# Computed band gaps for crystals that contain carbon

For 6 crystals that contain carbon, the band gaps given below were calculated with PBEsol+D3 in SIESTA 5.4.2. The crystal structures had been relaxed beforehand with HSE06+D3. The column of mean atomic mass is fixed by the composition and does not depend on the calculations.

| crystal | structure | mean atomic mass (u) | band gap (eV) |
|---|---|---|---|
| H2C9S2N2Cl2 | P-1 | 16.1 | 1.27 |
| C5Cl4 | P2_1/c | 22.4 | 2.20 |
| C5F4 | P2_1/c | 15.1 | 3.02 |
| TeH4CN2 | Pnma | 21.5 | 2.79 |
| C5Br4 | P2_1/c | 42.2 | 1.97 |
| H4CSN2 | Pmc2_1 | 9.5 | 3.33 |

The band gap broadly decreases as the mean atomic mass increases across the table. The trend does not hold for C5Cl4 relative to H2C9S2N2Cl2. The mean atomic mass is higher for C5Cl4 (22.4 u) than for H2C9S2N2Cl2 (16.1 u), while the band gap is larger for C5Cl4 (2.20 eV) than for H2C9S2N2Cl2 (1.27 eV).

The crystals C5F4 3.02 eV, C5Cl4 2.20 eV, C5Br4 1.97 eV differ only in one element, taken from successive rows of the same group, and their band gap decreases throughout. Among these crystals, the band gap is largest for H4CSN2 (3.33 eV) and smallest for H2C9S2N2Cl2 (1.27 eV). Band gaps from PBEsol+D3 usually lie below experiment.